Crystals that contain yttrium and their c-axis thermal expansion coefficient at 300 K and shear modulus

We calculated the c-axis thermal expansion coefficient at 300 K and shear modulus of 14 crystals that contain yttrium with PET-OMAD-S, using UPET, and the results are collected in the table.

| crystal | c-axis thermal expansion coefficient at 300 K (×10⁻⁶/K) | shear modulus (GPa) |
|---|---|---|
| YScIn2N4 (R-3m) | 9.14 | 89.1 |
| YTlSe2 (R-3m) | 50.66 | 23.2 |
| NaYSe2 (R-3m) | 59.90 | 24.7 |
| CsYS2 (R-3m) | 10.66 | 26.4 |
| YScP2O8 (I-4m2) | 7.02 | 70.7 |
| Y2O3 (P-3m1) | 19.45 | 48.5 |
| YTe (WC type) | 12.86 | 41.7 |
| YZn5 (P6/mmm) | 10.44 | 50.1 |
| LiYTe2 (R-3m) | 22.30 | 22.1 |
| YScInN3 (P3m1) | 8.67 | 98.1 |
| RbYS2 (R-3m) | 22.55 | 27.2 |
| YCuO2 (P6_3/mmc) | 11.61 | 54.9 |
| Y2AsPO8 (I-4m2) | 4.64 | 58.7 |
| NaYO2 (R-3m) | 25.72 | 47.9 |

If we compare the c-axis thermal expansion coefficient at 300 K with the shear modulus, the one generally rises as the other falls, though not in every case. One exception is Y2O3 compared with CsYS2. Although the c-axis thermal expansion coefficient at 300 K of Y2O3 is larger, at 19.45 ×10⁻⁶/K against 10.66 ×10⁻⁶/K, its shear modulus of 48.5 GPa is higher than the 26.4 GPa of CsYS2.